## Computed substitution energy and maximum gap near the Fermi level of copper-doped crystals

For 7 copper-doped crystals, the substitution energy and maximum gap near the Fermi level were computed with r2SCAN in VASP 6.6.1. The table shows them.

\begin{tabular}{lrrrr}
\hline
crystal & crystal structure & defect & substitution energy (eV) & max. gap near the Fermi level (eV) \\
\hline
Zr2InPd2Sb & I-42d & Cu-doped, cell of 24 atoms & 1.7 & 0.43 \\
MgO & rock salt & Cu-doped, cell of 32 atoms & 5.2 & 3.60 \\
ZnHgSeS & Pmm2 & Cu-doped, cell of 32 atoms & 0.3 & 0.53 \\
Ba2MgWO6 & Fm-3m & Cu-doped, cell of 40 atoms & 5.3 & 1.66 \\
ZnSnAs2 & I-42d & Cu-doped, cell of 32 atoms & 1.0 & 0.21 \\
MgMoO4 & C2/m & Cu-doped, cell of 24 atoms & 5.4 & 1.85 \\
ZnHgS2 & R3m & Cu-doped, cell of 28 atoms & 1.8 & 0.73 \\
\hline
\end{tabular}

On the whole, the maximum gap near the Fermi level is larger where the substitution energy is higher. Not every pair follows the tendency. Cu-doped Zr2InPd2Sb has a higher substitution energy than Cu-doped ZnHgSeS (1.7 eV against 0.3 eV), yet its maximum gap near the Fermi level of 0.43 eV is smaller than the 0.53 eV of Cu-doped ZnHgSeS.

The defects are neutral, and their energies are for atoms exchanged with the pure elements.